Minimum direct gaps for a set of crystals of two elements

This table gives calculated values of minimum direct gaps for 15 crystals of two elements. The calculations were done with PBEsol in FLEUR. A separate method, LDA, was used to relax the crystal structures before these calculations were run. Only the mean atomic mass column was not calculated in this way: it is taken from the formula.

```
crystal             minimum direct gap (eV)  mean atomic mass (u)
Li2O (Pn-3m)                            3.3                  9.96
TiO2 (Fd-3m)                            3.4                 26.62
TiO2 (P4_2/mnm)                         1.9                 26.62
K2S (antifluorite)                      2.8                 36.75
ZnS (wurtzite)                          2.3                 48.72
SnO2 (rutile)                           1.1                 50.24
Na2Te (P6_3/mmc)                        1.1                 57.86
WO3 (ReO3 type)                         1.6                 57.96
HfO2 (P4_2/nmc)                         4.7                 70.16
CdS (wurtzite)                          1.1                 72.23
AlSb (wurtzite)                         1.0                 74.37
RbBr (CsCl type)                        4.5                 82.69
CsCl (CsCl type)                        5.1                 84.18
Rb2Te (P6_3/mmc)                        1.6                 99.51
Cs2Te (P6_3/mmc)                        1.9                131.14
```

The largest minimum direct gap in this table is that of CsCl, 5.1 eV, while the smallest is that of AlSb, 1.0 eV. In this table, the mean atomic mass and the minimum direct gap show no clear relation to each other.